Calculations with revPBE in VASP give the densities of states near the Fermi level for the 10 crystals that contain carbon in the table below. Before these calculations, the structures were relaxed with a different method, PBEsol. We include the mean atomic mass for reference. It comes from the chemical formula, not from the calculations.

| crystal | structure | mean atomic mass (u) | DOS within 0.2 eV of the Fermi level (states/eV per atom) |
|---|---|---|---|
| Si4GeC3 | Cm | 27.63 | 0.11 |
| VSiC2 | P6_3mc | 25.76 | 0.53 |
| TaC | R3m | 96.48 | 0.45 |
| Ta2Cr3CN4 | Amm2 | 58.59 | 0.43 |
| VGaC2 | P3m1 | 36.17 | 0.28 |
| WMoC | I4_1md | 97.27 | 0.40 |
| Si2GeC | R3m | 35.20 | 0.12 |
| Zr3Ta2CN4 | Amm2 | 70.36 | 0.46 |
| Ta2W3CN4 | Amm2 | 98.15 | 0.33 |
| Ta2V3CN4 | Amm2 | 58.28 | 0.41 |

Of all the crystals in the table, VSiC2 has the highest density of states near the Fermi level, 0.53 states/eV per atom, and Si4GeC3 the lowest, 0.11 states/eV per atom. In this table, the mean atomic mass and the density of states near the Fermi level show no clear relation to each other. These calculations say nothing about whether each crystal can be made. Several are known only on paper.